**Summary of elastic constant C44 and Poisson's ratio for crystals of three elements**

The table below lists the elastic constant C44 and Poisson's ratio of 12 crystals of three elements. All values were calculated with LDA in GPAW.

```
crystal,structure,C44 (GPa),Poisson's ratio
WMoS4,P-6m2,21.12,0.20
Al3AsP2,P3m1,39.70,0.27
Cs2TeCl6,Fm-3m,12.21,0.28
AlTlSe2,I4/mcm,18.26,0.29
GaTlSe2,I4/mcm,17.82,0.29
ScInCu2,Heusler,85.21,0.31
TiAlAu,half-Heusler,76.90,0.31
Li2AgPb,F-43m,42.76,0.33
PbClF,P4/nmm,22.81,0.34
ZrZnCu2,Heusler,68.27,0.35
TiSiC2,P-4m2,48.38,0.37
SbAsO4,I4_1/a,1.02,0.45
```

There is no clear connection between the Poisson's ratio and the elastic constant C44 of these crystals. The Poisson's ratio ranges from 0.20 for WMoS4 to 0.45 for SbAsO4.